Listed here are bulk modulus and volume per atom for 10 crystals that contain niobium. They were obtained from calculations with UPET 0.3.1 at the PET-OMat-S level.

<table>
<tr><th>crystal</th><th>structure</th><th>bulk modulus (GPa)</th><th>volume per atom (Å³)</th></tr>
<tr><td>Nb5TeSeS2</td><td>Cm</td><td>110.40</td><td>18.848</td></tr>
<tr><td>TaNb2</td><td>Fmmm</td><td>173.15</td><td>18.293</td></tr>
<tr><td>HfNbGa4</td><td>Pmmm</td><td>102.88</td><td>17.320</td></tr>
<tr><td>TiTa2NbCo8</td><td>P3m1</td><td>200.07</td><td>12.529</td></tr>
<tr><td>Hf2Nb3N5</td><td>R-3m</td><td>271.10</td><td>11.306</td></tr>
<tr><td>Hf2TiNb2C2N3</td><td>Imm2</td><td>256.07</td><td>11.296</td></tr>
<tr><td>TaNb3N4</td><td>C2/c</td><td>330.19</td><td>10.885</td></tr>
<tr><td>TaNbVC3</td><td>C2/m</td><td>289.94</td><td>10.586</td></tr>
<tr><td>NbVCrN3</td><td>P-62m</td><td>273.16</td><td>10.071</td></tr>
<tr><td>Ti3NbN4</td><td>Pm-3m</td><td>269.54</td><td>10.030</td></tr>
</table>

Nb5TeSeS2 has the largest volume per atom in this set (18.848 Å³). The smallest value is that of Ti3NbN4 (10.030 Å³). A larger volume per atom mostly goes with a lower bulk modulus in this set. The tendency does not hold for TaNb3N4 compared with Ti3NbN4. With a larger volume per atom (10.885 Å³, against 10.030 Å³ for Ti3NbN4), TaNb3N4 has a higher bulk modulus, 330.19 GPa against 269.54 GPa. For the 5 crystals in the table that contain nitrogen, the volume per atom averages 10.718 Å³. The remaining crystals average 15.515 Å³.